Films that contain gallium, electron affinity, band gap and ionisation energy from calculation

We report calculated electron affinity, band gap and ionisation energy for 7 films that contain gallium. Calculations used vdW-DF-cx in SIESTA. Structural relaxation was performed with PBEsol before the property calculations.

\begin{tabular}{lrrrrr}
\hline
crystal & crystal structure & film & electron affinity (eV) & band gap (eV) & ionisation energy (eV) \\
\hline
CsGaSe3(010) & P2\_1/c & 19.2 Å & 2.2 & 1.9 & 4.097 \\
GaInSbAs(11-20) & P3m1 & 4.3 Å & 3.6 & 1.6 & 5.120 \\
Ga3AsP2(100) & Cmc2\_1 & 17.5 Å & 3.7 & 1.3 & 4.996 \\
Ga4SbAs3(010) & Cm & 10.2 Å & 3.8 & 1.1 & 4.882 \\
GaN(10-10) & wurtzite & 11.0 Å & 4.0 & 1.7 & 5.673 \\
Ga2PN(11-20) & R3m & 7.0 Å & 4.1 & 1.1 & 5.200 \\
GaInS3(10-10) & R32 & 3.7 Å & 4.3 & 1.9 & 6.145 \\
\hline
\end{tabular}

The 3 crystals that contain arsenic have a mean band gap of 1.3 eV, against 1.6 eV for the remainder. Ionisation energy varies independently of band gap across the listed crystals, as far as the table shows.